**Computed maximum atomic spin moment and maximum gap near the Fermi level for point defects in crystals that contain oxygen**

The maximum atomic spin moment and maximum gap near the Fermi level shown here for 15 point defects in crystals that contain oxygen were not measured but calculated, with r2SCAN+D3(BJ) as implemented in VASP. The calculations used structures that had previously been relaxed with PBEsol.

| crystal | crystal structure | defect | max. spin moment of an atom (μB) | max. gap near the Fermi level (eV) |
|---|---|---|---|---|
| Al2GaInO6 | Cm | Al vacancy (4-fold site), cell of 29 atoms | 0.55 | 2.235 |
| Li2O | R-3m | Zn-doped, +1.6% biaxial strain in the (111) plane, cell of 24 atoms | 0.19 | 3.770 |
| GeSn3O8 | Immm | N-doped, cell of 24 atoms | 0.62 | 1.541 |
| Na3BiO4 | Cmmm | 25% N, −0.8% biaxial strain in the (001) plane | 0.60 | 1.732 |
| InCuO2 | R-3m | In vacancy, cell of 27 atoms | 0.33 | 1.054 |
| MgZn5O6 | P3m1 | 16.7% N | 0.65 | 0.266 |
| Na3NO3 | I4cm | 8.33% F | 0.56 | 0.826 |
| CsInO2 | P6_3/mmc | In vacancy, cell of 31 atoms | 0.42 | 2.411 |
| In2Si2O7 | C2/m | Bi-doped, cell of 33 atoms | 0.26 | 1.485 |
| KBe2BO3F2 | R32 | K vacancy, cell of 35 atoms | 0.12 | 7.160 |
| MgGa2O4 | Imma | Mg vacancy, cell of 27 atoms | 0.35 | 2.520 |
| CdSeO3 | Pnma | 8.33% N | 0.53 | 2.187 |
| BaO2 | I4/mmm | Na-doped, cell of 24 atoms | 0.09 | 2.792 |
| BaSb2O6 | P-31m | Sb vacancy, cell of 26 atoms | 0.63 | 2.045 |
| Ga2O3 | R-3c | Zn-doped, cell of 40 atoms | 0.11 | 3.148 |

The largest maximum atomic spin moment in the table was found for MgZn5O6 with 16.7% N (0.65 μB), the smallest for Na-doped BaO2 (0.09 μB). The maximum atomic spin moment and the maximum gap near the Fermi level tended to move in opposite directions: where the maximum atomic spin moment was larger, the maximum gap near the Fermi level was usually smaller. A comparison of the Al vacancy in Al2GaInO6 and Bi-doped In2Si2O7 gave a contrary result: the Al vacancy in Al2GaInO6 had a larger maximum atomic spin moment (0.55 μB, against 0.26 μB for Bi-doped In2Si2O7), but its maximum gap near the Fermi level was larger (2.235 eV, against 1.485 eV). A further exception was the Sb vacancy in BaSb2O6, which had a larger maximum atomic spin moment than the In vacancy in InCuO2 (0.63 μB against 0.33 μB), yet its maximum gap near the Fermi level of 2.045 eV was larger than that of the In vacancy in InCuO2, at 1.054 eV.